### Crystals that contain barium: density and volume per atom

The density and volume per atom in the following table were computed in VASP with PBEsol, for 17 crystals that contain barium. Unlike the other columns, the mean atomic mass was not calculated but taken from the formula.

| crystal | density (g/cm³) | mean atomic mass (u) | volume per atom (Å³) |
|---|---|---|---|
| CsBaInP2 (P-4m2) | 3.66 | 89.40 | 40.6 |
| BaSrFeCuO6 (F-43m) | 6.28 | 44.03 | 11.6 |
| Ba4Bi2O (I4/mmm) | 6.36 | 140.47 | 36.7 |
| BaSrHfTiO6 (P4/mmm) | 6.89 | 54.73 | 13.2 |
| Ba2AuPtAs2 (Amm2) | 8.71 | 136.09 | 25.9 |
| Ba4HfNb3O12 (Im-3m) | 7.22 | 59.93 | 13.8 |
| BaBe3O4 (P-62c) | 4.39 | 28.55 | 10.8 |
| Ba2Sc2MnO6 (I4/mmm) | 5.34 | 46.86 | 14.6 |
| BaSrP4O12 (P2/m) | 4.38 | 30.05 | 11.4 |
| BaPt3O6 (Cmmm) | 10.51 | 81.86 | 12.9 |
| Ba2InSbO6 (R-3) | 7.07 | 60.72 | 14.3 |
| BaSrGa4Te8 (C2) | 5.53 | 108.90 | 32.7 |
| BaCaFeH6 (F-43m) | 3.86 | 26.59 | 11.4 |
| Ba3P (P6_3/mcm) | 3.41 | 110.74 | 53.9 |
| BaCd2Sb2 (Cmc2_1) | 6.61 | 121.13 | 30.5 |
| BaScSiH (P-6m2) | 4.02 | 52.84 | 21.8 |
| BaSrHfSnO6 (F-43m) | 7.39 | 61.81 | 13.9 |

Crystals with a larger volume per atom mostly have a higher mean atomic mass as well. Ba2Sc2MnO6 and BaPt3O6 go against this. The volume per atom of Ba2Sc2MnO6 is larger (14.6 Å³ against 12.9 Å³), but its mean atomic mass is lower than that of BaPt3O6 (46.86 u against 81.86 u). If you separate the 3 crystals that contain phosphorus from the others, the mean volume per atom comes to 35.3 Å³ for them and 18.9 Å³ for the rest. The smallest volume per atom belongs to BaBe3O4, at 10.8 Å³. The largest belongs to Ba3P, at 53.9 Å³.